## Crystals of two elements: calculated net spin moments per atom

Below are net spin moments per atom of 7 crystals of two elements. They come from LDA calculations run in ABINIT. The crystal structures were relaxed beforehand with PBEsol. The mean atomic mass column is derived from the formula alone.

| crystal | structure | net moment per atom (μB) | mean atomic mass (u) |
|---|---|---|---|
| MnB2 | P6/mmm | 0.57 | 26 |
| MgMn | CsCl type | 1.60 | 40 |
| MnAl | CsCl type | 0.89 | 41 |
| CrFe | CsCl type | 0.89 | 54 |
| MnRu | CsCl type | 1.50 | 78 |
| MnPt | CsCl type | 2.17 | 125 |
| MnBi | NiAs type | 1.67 | 132 |

The net spin moment per atom and the mean atomic mass tend to rise together. The tendency does not hold for MgMn and CrFe. MgMn has a larger net spin moment per atom (1.60 μB vs. 0.89 μB). Its mean atomic mass is nonetheless lower (40 u vs. 54 u). MnPt has the largest net spin moment per atom in the table, at 2.17 μB. MnB2 has the smallest, at 0.57 μB.